This table holds calculated maximum atomic spin moment and band gap for 13 crystals of three elements. The method was PBEsol+U, run in VASP. The structures used here come from an earlier relaxation with PBE.

| crystal | max. spin moment of an atom (μB) | band gap (eV) |
|---|---|---|
| GeFe2O4 (spinel) | 3.73 | 0.9 |
| GdAl7Au3 (R-3c) | 6.92 | 0.0 |
| Nd2NiO4 (I4/mmm) | 2.87 | 0.0 |
| Rb2MnSe2 (Ibam) | 4.52 | 1.6 |
| IrMoO4 (Cmmm) | 1.58 | 0.0 |
| Zn5CoO6 (Cm) | 2.68 | 0.7 |
| Nd2FeO4 (I4/mmm) | 2.88 | 0.0 |
| Mn2AlO4 (I4_1/amd) | 4.33 | 0.0 |
| YFeO3 (cubic perovskite) | 4.32 | 0.0 |
| TiVO4 (I-4m2) | 1.15 | 0.0 |
| TiCoO3 (R-3) | 2.69 | 2.1 |
| Zn5CuO6 (Cm) | 0.55 | 0.0 |
| HfVO4 (I4_1md) | 1.03 | 0.8 |

Here the maximum atomic spin moment does not follow the band gap in any clear pattern. The maximum atomic spin moment ranges from 0.55 μB for Zn5CuO6 to 6.92 μB for GdAl7Au3.